### The formation energy and band gap of crystals of space group P2/m that contain copper

Here are the formation energy and band gap I calculated for 11 crystals of space group P2/m that contain copper, using LDA as implemented in VASP. The mean atomic mass follows from the formula of each crystal and is not one of the calculated results.

```
crystal    formation energy (eV/atom)  mean atomic mass (u)  band gap (eV)
AlInCu2O4                     -1.8492                    42           1.26
CuSbI4                        -0.5305                   115           0.40
Ni2Cu3Au3                      0.0153                   112           0.00
Al5Cu                         -0.0270                    33           0.00
Ni3CuPt2                      -0.0577                   105           0.00
Cu3Pt                         -0.0774                    96           0.00
LaYCu2O4                      -2.6053                    52           2.20
CuSbCl4                       -0.8278                    55           0.82
ScInCu2O4                     -2.0126                    44           1.54
GaInCu2O4                     -1.4889                    47           0.75
CeAlGaCu3                     -0.3387                    71           0.00
```

The band gap and the formation energy broadly run against each other here, so that a larger band gap usually comes with a lower formation energy. CuSbCl4 and GaInCu2O4 go against the trend. With a band gap of 0.82 eV, CuSbCl4 lies above GaInCu2O4 at 0.75 eV, while its formation energy is higher, at -0.8278 eV/atom against -1.4889 eV/atom. Ni2Cu3Au3 comes out with the highest formation energy in the table (0.0153 eV/atom), and LaYCu2O4 with the lowest formation energy (-2.6053 eV/atom).